**Overview of band gap and electron affinity in films with (100) faces**

The table below lists the band gap and electron affinity of 14 films with (100) faces, all calculated with PBEsol in SIESTA. Structure relaxation was done in an earlier step, using r2SCAN.

| crystal | crystal structure | film | band gap (eV) | electron affinity (eV) |
|---|---|---|---|---|
| YOF(100) | P4/nmm | 5.7 Å | 3.90 | 0.6 |
| Mg5ZnO6(100) | C2/m | 12.7 Å | 3.46 | 1.5 |
| Sc2O3(100) | C2/m | 5.6 Å | 3.79 | 2.5 |
| HfO2(100) | Pca2_1 | 10.4 Å | 4.10 | 2.9 |
| Sc3Al2N5(100) | C2/m | 13.2 Å | 0.86 | 3.0 |
| CO2(100) | P4_12_12 | 8.1 Å | 4.69 | 3.6 |
| Pb2SeS(100) | P4/nmm | 6.4 Å | 0.73 | 3.8 |
| ZrSeO(100) | P4/nmm | 5.5 Å | 0.85 | 4.0 |
| Sc2GeTe4(100) | I-4m2 | 8.7 Å | 0.55 | 4.1 |
| SiC(100) | Pmma | 9.0 Å | 0.24 | 4.1 |
| Li2GePbS4(100) | I-42m | 9.7 Å | 1.87 | 4.1 |
| BaZrS3(100) | Pnma | 7.1 Å | 1.55 | 4.3 |
| Cu2GeS3(100) | Imm2 | 9.4 Å | 0.37 | 4.9 |
| Al5As3P2(100) | I-4m2 | 5.9 Å | 0.29 | 5.0 |

The band gap mostly runs against the electron affinity: when the electron affinity is larger, the band gap is usually smaller. An example that goes the other way: the electron affinity of CO2(100) (3.6 eV) is larger than that of Mg5ZnO6(100) (1.5 eV), and still CO2(100) has a larger band gap, 4.69 eV compared with 3.46 eV. Averaged over the 6 crystals that contain oxygen, the electron affinity is 2.5 eV. For the remaining crystals it is 4.2 eV.